## Maximum gap near the Fermi level, distance to the site's neighbours and change in volume per atom for a set of point defects in crystals that contain phosphorus

What follows is a table of 13 point defects in crystals that contain phosphorus with their maximum gap near the Fermi level, distance to the site's neighbours and change in volume per atom, each value calculated with r2SCAN in the unnamed plane-wave code.

```
crystal     crystal structure                      defect  max. gap near the Fermi level (eV)  mean distance to neighbours (Å)  change in volume (%)
AlGa4P5                  Imm2                       10% C                               1.776                             2.02                 -4.74
Al2Ga2As3P              P-4m2   N-doped, cell of 32 atoms                               0.847                             2.02                 -4.05
SrCd2AsP                 P4mm                      25% Ag                               0.949                             2.89                 -2.42
Al4SbP3                    Cm   S-doped, cell of 32 atoms                               1.002                             2.44                 -0.58
Al4AsP3                  Amm2   S-doped, cell of 48 atoms                               1.601                             2.45                 -0.41
Al2PN                     R3m  Ga-doped, cell of 52 atoms                               0.412                             1.99                  0.05
AlGa3Sb2P2                 Cm  Te-doped, cell of 32 atoms                               0.456                             2.71                  0.47
Ga3AsP2                    Cm  Se-doped, cell of 36 atoms                               1.640                             2.54                  0.47
AlIn5As2P4                 Cm  Ge-doped, cell of 36 atoms                               0.938                             2.56                  0.71
Ga5As4P                    Cm  In-doped, cell of 30 atoms                               1.099                             2.59                  1.55
CdGeP2                  I-42d                      25% Si                               0.629                             2.48                  1.59
Mg2PN3                 Cmc2_1  Sb-doped, cell of 48 atoms                               0.938                             2.42                  2.82
BP                zinc blende  In-doped, cell of 54 atoms                               1.133                             2.31                  3.78
```

AlGa4P5 with 10% C comes out with the largest maximum gap near the Fermi level in the table (1.776 eV), and Ga-doped Al2PN with the smallest maximum gap near the Fermi level (0.412 eV). Sorting the table by maximum gap near the Fermi level does not bring the change in volume per atom into any recognisable order.